Data brief: maximum gap near the Fermi level and defect formation energy of point defects in crystals that contain magnesium

Using Quantum ESPRESSO, PBEsol calculations were carried out for 10 point defects in crystals that contain magnesium. The table holds their calculated maximum gap near the Fermi level and defect formation energy.

```json
[
  {"crystal": "MgIr2O4", "crystal structure": "spinel", "defect": "Mg-on-Ir antisite, cell of 28 atoms", "max. gap near the Fermi level (eV)": 0.805, "defect formation energy (eV)": -6.4},
  {"crystal": "MgGeN2", "crystal structure": "P3m1", "defect": "O interstitial, +2% biaxial strain in the (0001) plane, cell of 37 atoms", "max. gap near the Fermi level (eV)": 0.276, "defect formation energy (eV)": -0.4},
  {"crystal": "LiMgN", "crystal structure": "Pnma", "defect": "Mg vacancy, cell of 23 atoms", "max. gap near the Fermi level (eV)": 2.193, "defect formation energy (eV)": 3.9},
  {"crystal": "MgZn2O3", "crystal structure": "C2/m", "defect": "Zn vacancy (site 2 of 2), cell of 23 atoms", "max. gap near the Fermi level (eV)": 1.913, "defect formation energy (eV)": 4.3},
  {"crystal": "MgZnCdO3", "crystal structure": "Imm2", "defect": "Cd vacancy, cell of 29 atoms", "max. gap near the Fermi level (eV)": 1.038, "defect formation energy (eV)": 4.9},
  {"crystal": "MgZnGa4O8", "crystal structure": "F-43m", "defect": "O vacancy (next to 3 Ga and 1 Zn), cell of 27 atoms", "max. gap near the Fermi level (eV)": 1.244, "defect formation energy (eV)": 5.0},
  {"crystal": "Mg3ZnO4", "crystal structure": "Pm", "defect": "O vacancy (site 2 of 4), cell of 31 atoms", "max. gap near the Fermi level (eV)": 2.241, "defect formation energy (eV)": 5.4},
  {"crystal": "MgZnO2", "crystal structure": "Pmc2_1", "defect": "Mg vacancy, cell of 31 atoms", "max. gap near the Fermi level (eV)": 2.075, "defect formation energy (eV)": 8.4},
  {"crystal": "Mg2AlIn3O8", "crystal structure": "R-3m", "defect": "In vacancy, cell of 27 atoms", "max. gap near the Fermi level (eV)": 2.085, "defect formation energy (eV)": 8.4},
  {"crystal": "Mg3Al2O6", "crystal structure": "R3m", "defect": "Mg vacancy (site 2 of 3), cell of 43 atoms", "max. gap near the Fermi level (eV)": 3.019, "defect formation energy (eV)": 8.5}
]
```

The maximum gap near the Fermi level mostly rose with the defect formation energy across the table. The O vacancy in MgZnGa4O8 (defect formation energy 5.0 eV, maximum gap near the Fermi level 1.244 eV) and the Mg vacancy in LiMgN (defect formation energy 3.9 eV, maximum gap near the Fermi level 2.193 eV) did not fit: the crystal with the higher defect formation energy had the smaller maximum gap near the Fermi level. The defect formation energy was highest for the Mg vacancy in Mg3Al2O6, with 8.5 eV, and lowest for the Mg-on-Ir antisite in MgIr2O4, with -6.4 eV.